Computed mean nearest-neighbour distance and surface energy of selected films that contain niobium

The table lists the mean nearest-neighbour distance and surface energy of 15 films that contain niobium, calculated with PET-OMat-S in UPET 0.3.1.

| crystal | crystal structure | film | mean nearest-neighbour distance (Å) | surface energy (J/m²) |
|---|---|---|---|---|
| Nb5V2(100) | C2/m | 9.3 Å | 2.589 | 2.06 |
| TaNbVC3(010) | Imm2 | 6.6 Å | 2.128 | 1.15 |
| TaNb2C3(001) | I4/mmm | 6.7 Å | 2.188 | 1.24 |
| Nb2CS(11-20) | P6_3/mmc | 8.2 Å | 2.254 | 1.88 |
| Ta2NbP3(10-10) | P-62m | 9.9 Å | 2.507 | 2.36 |
| NaNbO3(11-20) | R3c | 8.2 Å | 1.970 | 0.82 |
| Ta2NbN3(10-10) | P-62m | 18.0 Å | 2.080 | 2.81 |
| NbCrW2P2(110) | P4mm | 9.0 Å | 2.430 | 1.65 |
| NbMo(110) | CsCl type | 11.4 Å | 2.743 | 2.53 |
| NbNi3(100) | I4/mmm | 5.5 Å | 2.524 | 2.53 |
| TiNbRu2(110) | P4/mmm | 4.4 Å | 2.590 | 2.18 |
| TiNb3C2N2(11-20) | P-6m2 | 6.1 Å | 2.059 | 2.58 |
| NbIrSi(001) | Pnma | 7.3 Å | 2.487 | 2.63 |
| NbGe2(0001) | P6_222 | 11.3 Å | 2.656 | 1.44 |
| TiNbAl6(010) | C2/m | 3.8 Å | 2.640 | 1.74 |

Within this table, surface energy does not follow mean nearest-neighbour distance in any evident way.